The Fermi velocity and volume per atom of crystals of the CsCl type that contain platinum

Using PBE in CP2K, we calculated the Fermi velocity and volume per atom of 10 crystals of the CsCl type that contain platinum, and the results are collected in the table below. Unlike the other columns, the mean atomic mass was not calculated but simply read off the chemical formula.

\begin{tabular}{lrrr}
\hline
crystal & mean atomic mass (u) & mean Fermi velocity (×10⁵ m/s) & volume per atom (Å³) \\
\hline
PtGe & 133.9 & 7.58 & 16.33 \\
MgPt & 109.7 & 6.71 & 16.09 \\
LiPt & 101.0 & 10.22 & 12.89 \\
InPt & 154.9 & 9.46 & 18.39 \\
ZrPt & 143.2 & 5.59 & 19.01 \\
CuPt & 129.3 & 3.02 & 13.89 \\
PtSi & 111.6 & 9.23 & 14.60 \\
AuPt & 196.0 & 4.28 & 16.79 \\
HfPt & 186.8 & 6.37 & 18.47 \\
AgPt & 151.5 & 3.57 & 16.65 \\
\hline
\end{tabular}

For volume per atom, ZrPt sits at the upper end of the table with 19.01 Å³ and LiPt at the lower end with 12.89 Å³. On the whole, crystals with a higher mean atomic mass also have a larger volume per atom, though the rule is not strict. One pair that breaks the pattern is AuPt and ZrPt. Although AuPt has a higher mean atomic mass (196.0 u, compared with 143.2 u for ZrPt), its volume per atom is smaller (16.79 Å³, compared with 19.01 Å³). Where only one element changes, going down a group of the periodic table, the volume per atom climbs each time (CuPt 13.89 Å³, AgPt 16.65 Å³, AuPt 16.79 Å³).

With PBE, crystals generally come out slightly too large, and their densities correspondingly slightly too low.